## Results for crystals of space group Cm: band gaps

For 13 crystals of space group Cm, the band gaps were calculated with HSE06, using VASP 6.6.1, and are collected in the table below. The structures used here come from an earlier relaxation with r2SCAN. Of the listed quantities, the mean atomic mass is the one that does not depend on the calculations, since the formula determines it.

```
crystal         band gap (eV)  mean atomic mass (u)
ZrTiSnPb3O9             3.684                 68.23
YScC3N6                 3.238                 23.09
CaCu2SiSeS3             2.689                 46.30
Ga4Te2Se3S              2.585                 80.31
Sn2Pb4Te4SeS            0.823                140.64
GaAgHg2Se3S             0.748                105.97
AlIn3Sb4                0.745                107.31
TiCu4GeSe6              0.681                 70.71
Ge2Sb2Te4S              0.353                103.47
AlB3SbN3                0.000                 27.90
Cu4GeSnTe6              0.000                100.93
Cd2Cu4Si2TeSe7          0.000                 75.97
Al4SbN3                 0.000                 33.96
```

Sorting the crystals by band gap leaves the mean atomic mass without any clear order, so the two appear unrelated in this set. Among the crystals, 4 contain antimony. Their mean band gap is 0.274 eV, while the other crystals have a mean of 1.605 eV. Calculations of this kind do not show whether all of these crystals can be made, and some of them exist only on paper.